**Crystals of three elements: mean nearest-neighbour distance, formation energy, product of resistivity and mean free path and Drude plasma energy**

For 10 crystals of three elements, the mean nearest-neighbour distance, formation energy, product of resistivity and mean free path and Drude plasma energy were calculated with rev-vdW-DF2 using VASP, and the results are given below.

```
crystal,structure,mean nearest-neighbour distance (Å),formation energy (eV/atom),resistivity × mean free path (×10⁻¹⁶ Ω m²),Drude plasma energy (eV)
ZnNiSb,half-Heusler,2.565,-0.220,10.049,6.54
InNiSb,half-Heusler,2.709,-0.145,13.499,5.29
NaMg2As2,R-3m,2.703,-0.376,27.514,3.23
TiPdTe4,P-3m1,2.741,-0.482,31.174,2.58
NaSn2As2,R-3m,2.788,-0.263,32.126,2.80
TiMoSe4,P-3m1,2.552,-0.787,32.438,2.57
ZrPdTe4,P-3m1,2.805,-0.584,34.600,2.69
NaAl2As2,R-3m,2.583,-0.277,35.252,3.08
HfPdTe4,P-3m1,2.793,-0.537,38.122,2.55
ZrMoTe4,P-6m2,2.823,-0.472,45.210,1.95
```

As a tendency, the Drude plasma energy was lower for crystals with a larger product of resistivity and mean free path. Against this tendency, the Drude plasma energy of NaAl2As2 (3.08 eV) was higher than that of TiPdTe4 (2.58 eV), even though its product of resistivity and mean free path was larger (35.252 ×10⁻¹⁶ Ω m² against 31.174 ×10⁻¹⁶ Ω m²).